The table below lists the band gap, Young's modulus, elastic constant C44 and elastic constant C13 of 9 crystals that contain selenium, all calculated with LDA in SIESTA 5.4.2.

| crystal | structure | band gap (eV) | Young's modulus (GPa) | C44 (GPa) | C13 (GPa) |
|---|---|---|---|---|---|
| Ni2TeSe | P4mm | 0.0 | 88.37 | 34.1 | 41 |
| ZrTiSe4 | P-3m1 | 0.0 | 75.52 | 20.1 | 18 |
| MgZn2SeS2 | I-4m2 | 2.1 | 65.48 | 33.3 | 68 |
| BeCd2Se3 | P3m1 | 1.0 | 50.01 | 15.2 | 50 |
| Al4TeSe2S | R3m | 0.6 | 47.70 | 9.7 | 14 |
| KNaSe | P4/nmm | 2.1 | 28.80 | 9.8 | 16 |
| CdGeSe | P3m1 | 0.0 | 68.37 | 41.1 | 52 |
| Mg3Te2Se | P3m1 | 1.9 | 36.29 | 11.3 | 29 |
| Mg5TeSe4 | I-4m2 | 1.9 | 43.68 | 21.9 | 44 |

No crystal in the table has an elastic constant C13 above that of MgZn2SeS2 (68 GPa) or below that of Al4TeSe2S (14 GPa). Crystals with a higher elastic constant C44 tend to have a higher elastic constant C13 as well, though this is a tendency and not a strict rule. Take Ni2TeSe (elastic constant C44 34.1 GPa, elastic constant C13 41 GPa) and BeCd2Se3 (elastic constant C44 15.2 GPa, elastic constant C13 50 GPa). The first has the higher elastic constant C44, but its elastic constant C13 is lower, which goes against the trend.